We ran PBEsol calculations in VASP for 12 crystals of space group Cc. The table gives the resulting minimum direct gap, density and effective hole mass for each of them.

```
crystal   minimum direct gap (eV)  density (g/cm³)  hole mass (mₑ)
TiGeN2O                      2.69            3.546             1.8
AlTlAsP                      0.40            5.663             0.1
Cd4SiS6                      1.43            4.462             1.1
GaBTeO2                      1.13            5.361             0.4
Ga3As2P                      0.87            4.961             0.1
AlGa2N3                      2.47            5.215             0.5
Al3GaP4                      1.46            2.795             0.3
Hf2SiN4                      2.37            9.136             2.4
MgZn2O3                      1.54            4.741             0.7
GaAl3As4                     1.29            4.087             0.2
ZnInSiN3                     1.86            5.872             0.8
AlAgSeS                      1.42            4.583             0.4
```

At the top of the range, the density of Hf2SiN4 is highest, at 9.136 g/cm³. At the bottom sits Al3GaP4, with 2.795 g/cm³. Sorting by density leaves the effective hole mass without a clear pattern. For the 3 entries that contain silicon, the mean density comes to 6.490 g/cm³, while the remaining crystals average 4.550 g/cm³.